## The effective electron mass, minimum direct gap and effective hole mass of crystals that contain nitrogen

For 6 crystals that contain nitrogen, we calculated the effective electron mass, minimum direct gap and effective hole mass with LAK, using VASP, and gathered the results in the table. Before these calculations, the structures had been relaxed with HSE06. The average atomic mass comes from the chemical formula rather than from the calculations.

| crystal | structure | electron mass (mₑ) | minimum direct gap (eV) | hole mass (mₑ) | mean atomic mass (u) |
|---|---|---|---|---|---|
| MgAlNO | Pmc2_1 | 0.327 | 4.242 | 1.514 | 20.32 |
| Si2N2O | Cmc2_1 | 0.481 | 5.591 | 2.361 | 20.04 |
| AlCdNO | Pmc2_1 | 0.256 | 2.171 | 1.116 | 42.35 |
| Hf2CN4 | P-3m1 | 0.910 | 3.300 | 1.285 | 60.72 |
| AlHgNO | Pmma | 0.582 | 2.369 | 1.244 | 64.39 |
| Si5SnN8 | Pm | 0.519 | 4.162 | 1.229 | 26.51 |

A larger minimum direct gap mostly comes with a larger effective hole mass. Si5SnN8 and Hf2CN4 go against this trend. Si5SnN8 has the larger minimum direct gap (4.162 eV against 3.300 eV), yet its effective hole mass is smaller, at 1.229 mₑ against 1.285 mₑ. Si2N2O has the largest minimum direct gap in the table, at 5.591 eV, and AlCdNO the smallest, at 2.171 eV.